### Survey of crystals of three elements with respect to shear modulus, band gap, Debye temperature and elastic constant C12

This section reports calculated shear modulus, band gap, Debye temperature and elastic constant C12 for 17 crystals of three elements. All values were obtained with PBEsol as implemented in GPAW 26.7.0.

| crystal | structure | shear modulus (GPa) | band gap (eV) | elastic Debye temperature (K) | C12 (GPa) |
|---|---|---|---|---|---|
| K2PtF4 | P4/mmm | 12 | 1.71 | 206 | 13.66 |
| InBiTe2 | R-3m | 23 | 0.00 | 182 | 18.89 |
| NaAlGe | half-Heusler | 34 | 0.23 | 385 | 19.80 |
| CsGaCl3 | cubic perovskite | 17 | 0.00 | 233 | 24.72 |
| LiAuI2 | R3m | 6 | 0.58 | 105 | 27.15 |
| Zn3Te2S | I-4m2 | 26 | 1.04 | 253 | 27.80 |
| LiInGe | half-Heusler | 37 | 0.00 | 319 | 28.04 |
| GaInAs2 | P-4m2 | 32 | 0.00 | 273 | 29.48 |
| MgCdSe2 | P-4m2 | 15 | 1.43 | 204 | 31.63 |
| KCdF3 | cubic perovskite | 22 | 2.89 | 301 | 34.40 |
| Zn3CdTe4 | P-43m | 21 | 1.05 | 206 | 39.45 |
| ZnCd3S4 | P-43m | 21 | 1.20 | 247 | 58.25 |
| LaAlHg2 | Heusler | 7 | 0.00 | 101 | 64.61 |
| MgZnSe2 | P-6m2 | 17 | 0.00 | 233 | 65.17 |
| ZrTaN2 | P-3m1 | 196 | 0.00 | 619 | 143.64 |
| TiTaSi2 | P-6m2 | 66 | 0.00 | 393 | 145.89 |
| TaMoC2 | P-6m2 | 190 | 0.00 | 606 | 228.23 |

As a rule, the crystals whose Debye temperature is higher are also those whose shear modulus is higher. The tendency is not without exceptions. One departure from the trend concerns CsGaCl3 and InBiTe2. With a Debye temperature of 233 K, CsGaCl3 lies above InBiTe2 at 182 K, but its shear modulus, 17 GPa, is lower than that of InBiTe2, 23 GPa. Among the crystals in the table, 3 contain tantalum. Their mean shear modulus is 151 GPa, while that of the rest is 21 GPa. At the two ends of the range in shear modulus are LiAuI2, with 6 GPa, and ZrTaN2, with 196 GPa.